Crystals that contain molybdenum: minimum optical phonon frequency and maximum zone-centre phonon frequency without LO shift

For 17 crystals that contain molybdenum, the minimum optical phonon frequency and maximum zone-centre phonon frequency without LO shift shown below come from calculations with PET-OMAD-S, run in UPET 0.3.1. Unlike the other columns, the mean atomic mass needs no calculation, since the formula alone fixes it.

```
crystal     structure  min. optical phonon at Γ (cm⁻¹)  max. phonon at Γ, no LO shift (cm⁻¹)  mean atomic mass (u)
MoSeO6         P6/mmm                             -198                                  1007                    34
MoTeO6         P6/mmm                             -308                                   921                    40
La3Mo2N3O4      I-4m2                              -45                                   717                    60
Zr3Ta2MoC6       P3m1                               75                                   697                    67
MoSiN2           R-3m                              209                                   696                    38
NbMo3SiC3        Immm                             -146                                   675                    56
TiMoC            P3m1                              186                                   672                    52
Ti8Mo4CN3       P-3m1                              -67                                   655                    51
MoN          P6_3/mmc                              118                                   618                    55
HfMo5N6          C2/m                              119                                   618                    62
HfMo3N4         P-3m1                              104                                   599                    65
Mo2Si3Ge         Aem2                              136                                   395                    58
Zr2HfMoSi4       Pmmm                             -116                                   370                    71
MoSnSe4           I-4                               15                                   325                    88
HfMoAs4            Cm                              115                                   279                    96
HfNb2MoAs4       Pmm2                               60                                   275                    95
Nb2Mo          I4/mmm                              172                                   225                    94
```

Where the mean atomic mass is higher, the maximum zone-centre phonon frequency without LO shift is mostly lower. Zr3Ta2MoC6 and MoN go against this tendency. Zr3Ta2MoC6 has the higher mean atomic mass (67 u against 55 u), yet its maximum zone-centre phonon frequency without LO shift is higher than that of MoN: 697 cm⁻¹ compared with 618 cm⁻¹. Also at odds with the tendency are La3Mo2N3O4 and Ti8Mo4CN3. Of the two, La3Mo2N3O4 has the higher mean atomic mass, at 60 u against 51 u for Ti8Mo4CN3, and yet its maximum zone-centre phonon frequency without LO shift of 717 cm⁻¹ is higher than the 655 cm⁻¹ of Ti8Mo4CN3. Looking at maximum zone-centre phonon frequency without LO shift alone, MoSeO6 leads with 1007 cm⁻¹, and Nb2Mo trails with 225 cm⁻¹. The 3 crystals that contain oxygen have a mean maximum zone-centre phonon frequency without LO shift of 882 cm⁻¹, the others one of 507 cm⁻¹.

Reading the table requires one convention: a negative phonon frequency represents an imaginary frequency. Such a frequency means this form of the structure is not stable. Whether all of these crystals can be made is a question such calculations do not answer, and a few exist only on paper.